Calculated band gaps for crystals of space group I4_1/amd

Calculations with PBE, run in VASP, gave the band gaps of 11 crystals of space group I4_1/amd, which are listed in the table. The geometries came from an earlier relaxation with PBEsol. Unlike the other columns, the mean atomic mass did not come from the calculations. It followed directly from the formula.

| crystal | mean atomic mass (u) | band gap (eV) |
|---|---|---|
| Sn | 118.71 | 0.00 |
| VW | 117.39 | 0.00 |
| NiAg | 83.28 | 0.00 |
| Cu2OF2 | 36.22 | 0.00 |
| NbO2 | 41.63 | 0.00 |
| ZnAu2O4 | 74.76 | 0.81 |
| ScInN2 | 46.95 | 1.56 |
| TaBO4 | 42.63 | 3.61 |
| TaAlO4 | 45.32 | 3.85 |
| HfO2 | 70.16 | 4.47 |
| HfSiO4 | 45.10 | 5.42 |

The 7 crystals that contain oxygen had a mean band gap of 2.59 eV, against 0.39 eV for the remaining crystals. The values did not reveal any clear link between the mean atomic mass and the band gap.